Minimum direct gaps of crystals that contain sulfur

Here we consider 16 crystals that contain sulfur and report their minimum direct gaps, which were calculated at the PBE+D3(BJ) level with ABINIT. The mean atomic mass simply reflects the formula of each crystal and is not a calculated result.

| crystal | structure | mean atomic mass (u) | minimum direct gap (eV) |
|---|---|---|---|
| Sb2S3 | C2/m | 68 | 0.9 |
| Ga3InSe2S2 | P3m1 | 68 | 0.9 |
| CaSO4 | F-43m | 23 | 5.0 |
| Sn5Se2S8 | P-3m1 | 67 | 1.2 |
| Sn3SeS5 | P3m1 | 66 | 1.2 |
| SiS2 | CdI2 type | 31 | 2.0 |
| Al4Te2SeS | P3m1 | 59 | 1.2 |
| In2S3 | R-3m | 65 | 1.0 |
| InS | P6_3/mmc | 73 | 0.8 |
| In3Se2S | Cm | 89 | 0.4 |
| LiLaSO | P4/nmm | 48 | 3.2 |
| BeS | wurtzite | 21 | 5.2 |
| Bi3SbS6 | R3m | 94 | 0.4 |
| BiSbTe2S | R3m | 124 | 0.5 |
| GaS | R3m | 51 | 1.5 |
| Al2Ga2Se3S | P3m1 | 58 | 1.6 |

In most cases, a crystal with a higher mean atomic mass than another has a smaller minimum direct gap. Among the departures from this tendency is Sn5Se2S8. Its mean atomic mass of 67 u exceeds the 65 u of In2S3, whereas its minimum direct gap (1.2 eV) is larger than the 1.0 eV found for In2S3. For the 3 entries that contain antimony, the mean minimum direct gap comes to 0.6 eV. The other entries average 1.9 eV.

These results do not establish that each crystal can actually be made. Some of the structures considered exist only on paper.